## Computed band gap on the k-point mesh and maximum atomic spin moment across crystals that contain oxygen

Below you'll find band gap on the k-point mesh and maximum atomic spin moment of 10 crystals that contain oxygen, as calculated with PBE+U in VASP. A gap below 0.1 eV counts as zero.

| crystal | structure | gap on the k-point mesh (eV) | max. spin moment of an atom (μB) |
|---|---|---|---|
| NiCuGe2O6 | C2/c | 0.36 | 1.81 |
| Sr3ScMnO6 | C2/c | 1.43 | 3.80 |
| SrVBO5 | P3_121 | 2.33 | 0.00 |
| VAs3O9 | Cc | 1.87 | 1.87 |
| Eu4Ti3O10 | I4/mmm | 0.27 | 6.70 |
| Ba2VOsO6 | P-3m1 | 0.00 | 1.72 |
| FePb2O3F | P4/nmm | 2.07 | 4.22 |
| Ti3VTl2O9 | C2/m | 1.92 | 1.03 |
| Li5Ti2Ni5O12 | C2 | 0.57 | 1.76 |
| BaMnGa4O8 | Imm2 | 2.08 | 4.66 |

No clear trend links maximum atomic spin moment to band gap on the k-point mesh in this set.